This entry covers 7 crystals that contain yttrium. Their minimum direct gap, effective hole mass and effective electron mass come from AM05 calculations run in VASP 6.6.1. The structures used here come from an earlier relaxation with r2SCAN.

```
crystal,minimum direct gap (eV),hole mass (mₑ),electron mass (mₑ)
YSc4GaN6 (Cm),0.363,0.64,0.2
Y2CdP2Br2 (R3m),0.477,1.68,0.2
YSc4InN6 (Cm),0.498,0.40,0.3
Y2MgP2Br2 (R3m),1.280,1.66,0.4
YTaO4 (P2_1/c),2.722,3.51,0.6
PaYO4 (I4_1/amd),3.092,1.11,2.2
La2YAl3O9 (P-3m1),3.441,0.84,0.5
```

Crystals with a larger effective electron mass mostly have a larger minimum direct gap as well. It does not hold for YTaO4 and La2YAl3O9. Here the crystal with the larger effective electron mass, YTaO4 (0.6 mₑ against 0.5 mₑ), is also the one whose minimum direct gap is smaller (2.722 eV against 3.441 eV). On average, the effective electron mass comes to 1.1 mₑ for the 3 crystals that contain oxygen and to 0.3 mₑ for the remaining ones.